This entry collects Young's modulus, Debye temperature and mean nearest-neighbour distance for 18 crystals of space group Immm that contain oxygen. None of the values is measured: I calculated all of them in MACE 0.3.16 with MACE-MPA-0.

| crystal | Young's modulus (GPa) | elastic Debye temperature (K) | mean nearest-neighbour distance (Å) |
|---|---|---|---|
| ZrHf2SnO8 | 239 | 498.2 | 2.10 |
| TaBi2SbO8 | 158 | 372.5 | 2.06 |
| Si2GeSnO8 | 347 | 786.4 | 1.84 |
| Sr3Cu2O5 | 145 | 442.1 | 2.16 |
| Li2PtO2 | 116 | 369.4 | 2.00 |
| SiSn3O8 | 234 | 563.2 | 1.92 |
| Ir3SiO8 | 188 | 407.2 | 1.88 |
| TaNb3Al4O16 | 263 | 661.0 | 1.96 |
| BaSrCu6O8 | 94 | 360.4 | 2.04 |
| Nb3RuO8 | 196 | 514.4 | 2.02 |
| La3Ge2N3O4 | 202 | 469.9 | 2.15 |
| Hf2GeSnO8 | 240 | 501.6 | 1.99 |
| La3Si2N3O4 | 244 | 551.0 | 2.11 |
| Ce2HfO6 | 177 | 408.6 | 2.25 |
| Hf2TiO6 | 168 | 402.3 | 2.13 |
| La3Sn2N3O4 | 164 | 401.0 | 2.22 |
| TaNbAl2O8 | 270 | 638.0 | 1.96 |
| Na2TiO3 | 189 | 689.3 | 2.08 |

On the whole, the Young's modulus is higher where the Debye temperature is higher. Compare Na2TiO3 and Hf2GeSnO8. Although the Debye temperature of Na2TiO3 (689.3 K) is higher than that of Hf2GeSnO8 (501.6 K), the Young's modulus of Na2TiO3 (189 GPa) is lower than that of Hf2GeSnO8 (240 GPa). In the series La3Si2N3O4 551.0 K, La3Ge2N3O4 469.9 K, La3Sn2N3O4 401.0 K a single element is replaced by the next one down its group each time, and each replacement lowers the Debye temperature.